In this experiment the entropy at 298 K, estimated Vickers hardness and Debye temperature of 13 crystals of space group P-4m2 were computed with PET-OMAD-S, and UPET was used for all runs. The table collects the results.

```
crystal	entropy at 298 K (J/(K·mol of atoms))	estimated Vickers hardness (GPa)	elastic Debye temperature (K)
AlBN2	7.72	25.1	1153.90
GeSiC2	11.69	23.7	853.68
Al2SbAs	30.58	4.9	319.29
Ga3AlAs4	32.44	5.6	320.63
Si5Sn3	29.27	4.8	314.65
GaIn3P4	31.12	5.0	307.66
GaBSb2	30.54	5.8	296.89
AlBAs2	23.07	7.9	439.96
B2PN	8.00	28.4	1223.71
GaInSb2	42.09	3.4	210.63
AlInP2	27.22	5.1	354.09
AlBP2	16.63	9.2	635.60
SiGe3	29.45	6.5	357.60
```

In most pairs of crystals, the one with the higher Debye temperature also has the higher estimated Vickers hardness. Al2SbAs and GaBSb2 go against this tendency: Al2SbAs has the higher Debye temperature (319.29 K against 296.89 K), yet its estimated Vickers hardness is lower, 4.9 GPa against 5.8 GPa.